The following table contains calculated values of the maximum atomic spin moment and maximum gap near the Fermi level for 7 point defects in crystals that contain niobium. The calculations were performed in SIESTA with PBEsol. Structural relaxation was carried out in advance with PBE, not with the method used for the values reported here.

```
crystal     crystal structure                                            defect  max. spin moment of an atom (μB)  max. gap near the Fermi level (eV)
Li16Nb2N8O                R-3                  N interstitial, cell of 28 atoms                             0.385                               1.120
TaNbO5                 Pmc2_1                                              5% N                             0.664                               1.179
NbTl3Se2S2               Fmm2  S-on-Tl antisite (6-fold site), cell of 32 atoms                             0.289                               1.669
YNbSi2O8                  I-4                         B-doped, cell of 24 atoms                             0.219                               2.216
YNbO4                    P2/c                         H-doped, cell of 24 atoms                             0.409                               2.976
Li2TaNbO6                  R3                  F interstitial, cell of 41 atoms                             0.163                               3.105
LaNbO4                 I4_1/a                        Sr-doped, cell of 24 atoms                             0.075                               4.050
```

- As a rule, though not without exceptions, the crystals with the larger maximum gap near the Fermi level are those with the smaller maximum atomic spin moment.
- The tendency is not followed by H-doped YNbO4 and the S-on-Tl antisite in NbTl3Se2S2. Here H-doped YNbO4 has the larger maximum gap near the Fermi level, 2.976 eV compared with 1.669 eV, while its maximum atomic spin moment of 0.409 μB is larger than the value of 0.289 μB for the S-on-Tl antisite in NbTl3Se2S2.
- At 4.050 eV, the maximum gap near the Fermi level of Sr-doped LaNbO4 is the largest in this set. That of the N interstitial in Li16Nb2N8O, at 1.120 eV, is the smallest.